**Density of states near the Fermi level and net spin moment per atom in crystals that contain tantalum**

This table reports calculated density of states near the Fermi level and net spin moment per atom for 7 crystals that contain tantalum. The calculations used PBEsol in Quantum ESPRESSO. The calculations used structures previously relaxed with PBE.

```
crystal    structure  DOS within 0.2 eV of the Fermi level (states/eV per atom)  net moment per atom (μB)
TaCrSe4         Cmmm                                                      0.429                     0.466
Ca2TaFeO6     P4/mmm                                                      0.274                     0.374
TaCo4W         F-43m                                                      1.631                     0.218
TaNiO4          Cmmm                                                      0.395                     0.195
Sr2TaVO6      P4/mmm                                                      0.241                     0.191
LaTaVO6         P312                                                      0.726                     0.111
TaVS5             Pm                                                      0.642                     0.025
```

Sorting the crystals by density of states near the Fermi level does not produce any clear ordering in net spin moment per atom. Separating the 4 crystals that contain oxygen from the others gives mean density of states near the Fermi level values of 0.409 states/eV per atom and 0.901 states/eV per atom, respectively. The lowest density of states near the Fermi level in the table is that of Sr2TaVO6 (0.241 states/eV per atom), and the highest density of states near the Fermi level is that of TaCo4W (1.631 states/eV per atom).